**Maximum zone-centre phonon frequency without LO shift, density and minimum optical phonon frequency computed for crystals of three elements**

SevenNet was used to calculate the maximum zone-centre phonon frequency without LO shift, density and minimum optical phonon frequency of 13 crystals of three elements with SevenNet-l3i5, and the results were entered in the table.

```
crystal           max. phonon at Γ, no LO shift (cm⁻¹)  density (g/cm³)  min. optical phonon at Γ (cm⁻¹)
K3CrF7 (P4/mbm)                                  562.3              2.8                            -58.5
MgCdS2 (P3m1)                                    306.2              3.4                             62.0
AlGa2As3 (Imm2)                                  326.6              4.5                             80.7
Ga3In4As7 (R3m)                                  227.8              5.2                             25.8
Cu2NF (P-4m2)                                    538.7              5.5                            -70.7
Ti3WO8 (Immm)                                    678.7              5.7                           -185.0
Ni3PdSi4 (Pm)                                    381.2              6.4                            104.6
ZrVN2 (P-3m1)                                    543.6              6.5                            132.8
TiWO4 (Pc)                                       684.5              7.5                            104.7
NbAlCo2 (P4/mmm)                                 297.5              7.6                            119.9
Cu3AuSn4 (P2/m)                                  191.5              8.8                             28.8
IrWO4 (Cmmm)                                     735.7             10.5                            107.7
Hf3Ru2N5 (Immm)                                  537.2             11.9                           -265.4
```

No crystal in the table exceeded Hf3Ru2N5 in density, which came to 11.9 g/cm³, and none fell below K3CrF7, at 2.8 g/cm³. The density of a crystal here gave no useful indication of its minimum optical phonon frequency. Where the table gave a negative phonon frequency, that frequency was imaginary, and the structure was therefore not stable in this form.